### Crystals of three elements: calculated c-axis Drude plasma energy and volume per atom

In this example we consider 6 crystals of three elements. For each of them the c-axis Drude plasma energy and volume per atom were calculated at the PBEsol level using the unnamed plane-wave code, and the results are collected in the following table.

```
crystal,structure,c-axis Drude plasma energy (eV),volume per atom (Å³)
TiTaN2,P-3m1,3.95,10.13
TaW2C3,P-6m2,2.15,10.60
NbVB,P3m1,3.47,12.78
AgRhIr2,P3m1,5.70,14.50
TaSiGe2,R-3m,5.70,16.80
ScHfAl,P4/nmm,2.54,21.35
```

If we compare volume per atom and c-axis Drude plasma energy, no consistent pattern emerges in this set. Of the crystals in the table, ScHfAl has the largest volume per atom, 21.35 Å³, and TiTaN2 has the smallest, 10.13 Å³.